Using the unnamed code with PBE, the volume per atom and density were computed for 13 crystals of space group R-3m. The table below summarises the results. The mean atomic mass given in the table was not a result of the calculations but followed from the chemical formula.

```
crystal  mean atomic mass (u)  volume per atom (Å³)  density (g/cm³)
Pb                        207                 34.13            10.08
LaTaTl3                   187                 35.90             8.63
InTe4                     125                 31.95             6.50
Sn5H                       99                 24.07             6.84
Ge2Sn                      88                 22.34             6.54
Li3Ta2O                    66                 12.79             8.63
ScGa5S                     61                 20.31             4.97
Zn2GeN                     54                 16.27             5.55
Zn2O                       49                 13.50             6.02
Y2AlN3                     41                 18.74             3.65
Ca                         40                 42.19             1.58
Ga2B3                      34                 10.61             5.38
Be2H3                       4                  5.57             1.25
```

On the whole, where the mean atomic mass was higher, the density was higher too. Compared with Li3Ta2O, InTe4 had a higher mean atomic mass, 125 u against 66 u, and yet a lower density, 6.50 g/cm³ against 8.63 g/cm³, contrary to the tendency. Despite its heavier atoms, InTe4 had a lower density than Li3Ta2O. This followed entirely from the space they occupied: the volume per atom was 31.95 Å³ for InTe4 and 12.79 Å³ for Li3Ta2O. The density ranged from 1.25 g/cm³ for Be2H3 to 10.08 g/cm³ for Pb.